## Single layers: electron affinity and minimum direct gap

Below are 12 single layers. The electron affinity and minimum direct gap shown for them are PBE results from GPAW 26.7.0. The atoms were not relaxed in these runs. That step had been done before, with PBEsol.

| crystal | electron affinity (eV) | minimum direct gap (eV) |
|---|---|---|
| TiPtSe2S2 | 5.1 | 0.222 |
| Zr3HfSe6S2 | 5.2 | 0.305 |
| Zr4Se3S5 | 5.3 | 0.614 |
| Hf3Se2S4 | 5.0 | 0.979 |
| HgBiSeS2 | 4.2 | 1.003 |
| Pb2BrN | 4.7 | 1.060 |
| GaIn5Te6 | 3.8 | 1.708 |
| InSbS3 | 4.6 | 1.861 |
| YSbS3 | 4.3 | 1.885 |
| MgCdCl4 | 3.5 | 4.417 |
| MgZnCl4 | 2.9 | 4.959 |
| CaMgCl4 | 2.6 | 5.602 |

Zr4Se3S5 has the largest electron affinity here, 5.3 eV. CaMgCl4 has the smallest, 2.6 eV. The electron affinity and the minimum direct gap tend to go opposite ways. A larger electron affinity usually comes with a smaller minimum direct gap. There can be exceptions. Compare Zr4Se3S5 with TiPtSe2S2. The electron affinity is 5.3 eV for Zr4Se3S5 and 5.1 eV for TiPtSe2S2. The minimum direct gap is 0.614 eV for Zr4Se3S5 and 0.222 eV for TiPtSe2S2. So here the trend breaks, since the minimum direct gap of Zr4Se3S5 is larger.